# Results for crystals of space group I4/mmm: formation energy and degree of spin polarisation near the Fermi level

Below are calculated formation energy and degree of spin polarisation near the Fermi level for 8 crystals of space group I4/mmm. The values come from PBE calculations run in VASP 6.6.1.

```json
[
  {"crystal": "Ni5Pd3", "formation energy (eV/atom)": 0.042, "degree of spin polarisation (%)": 79.2},
  {"crystal": "MnPt4", "formation energy (eV/atom)": -0.176, "degree of spin polarisation (%)": 31.5},
  {"crystal": "LaMnPb2", "formation energy (eV/atom)": -0.180, "degree of spin polarisation (%)": 19.1},
  {"crystal": "TlCo2S2", "formation energy (eV/atom)": -0.354, "degree of spin polarisation (%)": 29.1},
  {"crystal": "HfCo2Pt2", "formation energy (eV/atom)": -0.376, "degree of spin polarisation (%)": 49.4},
  {"crystal": "YFe2B2", "formation energy (eV/atom)": -0.444, "degree of spin polarisation (%)": 45.0},
  {"crystal": "La2NiS4", "formation energy (eV/atom)": -1.500, "degree of spin polarisation (%)": 49.7},
  {"crystal": "SrCaFe2O4", "formation energy (eV/atom)": -1.957, "degree of spin polarisation (%)": 67.2}
]
```

Ni5Pd3 marks the upper end of the formation energy range with 0.042 eV/atom, and SrCaFe2O4 the lower end with -1.957 eV/atom. Formation energy and degree of spin polarisation near the Fermi level show no consistent trend with respect to each other here.